This table reports the density, formation energy and mean nearest-neighbour distance of 12 crystals of space group Pmmm, calculated with PBE using VASP. The mean atomic mass is not a calculated result but follows directly from the chemical formula.

| crystal | density (g/cm³) | formation energy (eV/atom) | mean atomic mass (u) | mean nearest-neighbour distance (Å) |
|---|---|---|---|---|
| Ti2NbVS8 | 3.52 | -0.983 | 41.34 | 2.3713 |
| LiLaMgP2 | 4.00 | -0.894 | 46.42 | 2.6224 |
| SrCaTiSnO6 | 5.05 | -2.620 | 39.03 | 2.1409 |
| Ge4TeSeS2 | 5.13 | -0.124 | 70.15 | 2.8010 |
| NbVO4 | 5.15 | -2.466 | 34.64 | 1.9927 |
| Zr2SiGeTe8 | 5.66 | -0.233 | 108.66 | 2.8050 |
| HfV2WO8 | 7.26 | -2.448 | 49.35 | 1.9813 |
| HfIrRu2O8 | 8.57 | -1.538 | 58.40 | 1.9955 |
| TiTaSiGe | 8.58 | -0.328 | 82.38 | 2.6018 |
| ZrHf3C3O | 11.26 | -1.440 | 84.84 | 2.2872 |
| Ta4Si3Ge | 11.32 | -0.181 | 110.09 | 2.5977 |
| Pd3Pt3Si2 | 13.59 | -0.385 | 120.08 | 2.7278 |

Moving to entries with a higher density, one usually finds that the mean atomic mass is higher as well. This does not hold for NbVO4 compared with LiLaMgP2. With a higher density, 5.15 g/cm³ versus 4.00 g/cm³, NbVO4 nonetheless has a lower mean atomic mass, 34.64 u versus 46.42 u. The lower density of LiLaMgP2 compared with NbVO4 comes from the volume per atom, which is 19.3 Å³ against 11.2 Å³. This larger volume more than makes up for the heavier atoms of LiLaMgP2. Another exception concerns HfV2WO8 and Ge4TeSeS2: HfV2WO8 has the higher density of the two (7.26 g/cm³ versus 5.13 g/cm³), yet its mean atomic mass (49.35 u) is lower than that of Ge4TeSeS2 (70.15 u). The volume per atom explains why Ge4TeSeS2 is less dense than HfV2WO8 even though its atoms are heavier. At 22.7 Å³ against 11.3 Å³, the larger room per atom in Ge4TeSeS2 lowers its density below that of HfV2WO8.